## Overview of crystals that contain fluorine with calculated volume per atom, formation energy and band gap

This table gives calculated values, not measured ones: the volume per atom, formation energy and band gap of 10 crystals that contain fluorine, obtained with PBE in VASP.

```
crystal,volume per atom (Å³),formation energy (eV/atom),band gap (eV)
Li2CuF3 (I4/mmm),10.43,-2.17,0.000
Al2GaF9 (P4/mmm),12.73,-3.20,5.111
ScAuF4 (R-3m),14.05,-2.57,0.558
Cd2NF (P-3m1),15.36,-0.35,0.000
K2TiF6 (P-3m1),15.56,-3.26,4.795
K2CoAgF6 (Fm-3m),15.69,-2.08,0.000
K2CrAgF6 (Fm-3m),16.23,-2.45,1.729
Ba2Rh2N3F3 (Fmm2),19.14,-1.24,0.000
Ba3PbF8 (Pm-3m),19.64,-3.53,5.428
Zn3Ge3As4F4 (Imm2),21.17,-0.71,0.000
```

Crystals with a higher formation energy mostly have a smaller band gap. The tendency does not hold between Al2GaF9 and K2TiF6: the formation energy is -3.20 eV/atom for Al2GaF9 and -3.26 eV/atom for K2TiF6, but the band gap is 5.111 eV for Al2GaF9 and 4.795 eV for K2TiF6, so Al2GaF9 has the larger band gap.